### Transverse speed of sound and maximum zone-centre phonon frequency without LO shift of selected crystals of space group P4/mmm

The transverse speed of sound and maximum zone-centre phonon frequency without LO shift of 11 crystals of space group P4/mmm were calculated with SevenNet-0, using SevenNet, and are collected in the table. The mean atomic mass is fixed by the formula and is not an output of the calculations.

| crystal | transverse speed of sound (km/s) | mean atomic mass (u) | max. phonon at Γ, no LO shift (cm⁻¹) |
|---|---|---|---|
| NaInS | 1.6 | 57 | 171 |
| TaRhRu2 | 1.7 | 122 | 154 |
| NiPt | 2.1 | 127 | 221 |
| CoRuSi2 | 2.4 | 54 | 369 |
| CsLaPb2O6 | 2.6 | 78 | 534 |
| Co6WMo | 2.7 | 79 | 262 |
| ZrHfB2 | 3.1 | 73 | 598 |
| NaLaHf2O6 | 3.3 | 61 | 764 |
| KLaSn2O6 | 3.5 | 51 | 716 |
| Ba2Zr3PbO9 | 3.5 | 60 | 736 |
| W3MoO12 | 4.3 | 52 | 953 |

Of all the entries, W3MoO12 has the highest transverse speed of sound, at 4.3 km/s. The lowest is that of NaInS, at 1.6 km/s. Where the maximum zone-centre phonon frequency without LO shift is higher, the transverse speed of sound is mostly higher too. Compare NaLaHf2O6 with KLaSn2O6: the maximum zone-centre phonon frequency without LO shift is 764 cm⁻¹ and 716 cm⁻¹ respectively, so NaLaHf2O6 has the higher maximum zone-centre phonon frequency without LO shift, yet its transverse speed of sound is lower (3.3 km/s against 3.5 km/s). Averaged over the 5 crystals that contain oxygen, the transverse speed of sound is 3.4 km/s, against 2.3 km/s for the rest.